### Crystals of two elements and their computed band gaps

Using GPAW 26.7.0 with HSE06@PBE, the band gaps were calculated for 7 crystals of two elements, and the table below presents them side by side. The structures used here were not relaxed with the same method but had been relaxed beforehand with r2SCAN. Unlike the other columns, the mean atomic mass is not computed from the calculations. It is fixed by the formula alone.

```
crystal  structure  mean atomic mass (u)  band gap (eV)
LuF3         P-3m1                  58.0          9.854
ZrO2      I4_1/amd                  41.1          5.865
RbBr     CsCl type                  82.7          5.170
GeC         P6_3mc                  42.3          2.977
NaS       P6_3/mmc                  27.5          2.304
Sn3N4         P31c                  58.9          1.416
Ge7C5           R3                  47.4          1.155
```

The band gap ranges from 1.155 eV for Ge7C5 up to 9.854 eV for LuF3, so these two crystals mark the smallest and the largest band gap in the table. In this table, the band gap and the mean atomic mass show no clear relation to each other.